# Gap between filled and empty levels and maximum atomic spin moment across aluminium vacancies

CP2K 2026.2 calculations with LDA give the gap between filled and empty levels and maximum atomic spin moment of the 11 aluminium vacancies listed here. The calculations use structures previously relaxed with r2SCAN.

```
crystal	crystal structure	defect	gap between filled and empty levels (eV)	max. spin moment of an atom (μB)
Al7Sb6As	R3m	Al vacancy (site 2 of 7), cell of 41 atoms	0.00	0.4
AlN	wurtzite	Al vacancy, cell of 35 atoms	0.35	0.7
ScAl2InO6	R3	Al vacancy (site 1 of 2), cell of 39 atoms	0.11	0.5
AlGaS3	Cm	Al vacancy (4-fold site), cell of 29 atoms	0.14	0.5
ScAl3Ga4N8	Pm	Al vacancy (site 3 of 3), cell of 31 atoms	0.19	0.8
K2NaAlF6	Fm-3m	Al vacancy, cell of 39 atoms	0.95	0.5
Al2GaInO6	R3	Al vacancy (site 1 of 2), cell of 39 atoms	0.05	0.5
InAlN2	P3m1	Al vacancy, cell of 35 atoms	0.00	0.7
Al2GaInP4	R3m	Al vacancy (site 2 of 2), cell of 31 atoms	0.00	0.4
Al2O3	R-3	Al vacancy (site 2 of 3), cell of 39 atoms	0.02	0.3
ScAl5N6	R3	Al vacancy (site 2 of 3), cell of 23 atoms	0.00	0.8
```

No clear trend links the gap between filled and empty levels to the maximum atomic spin moment for these crystals.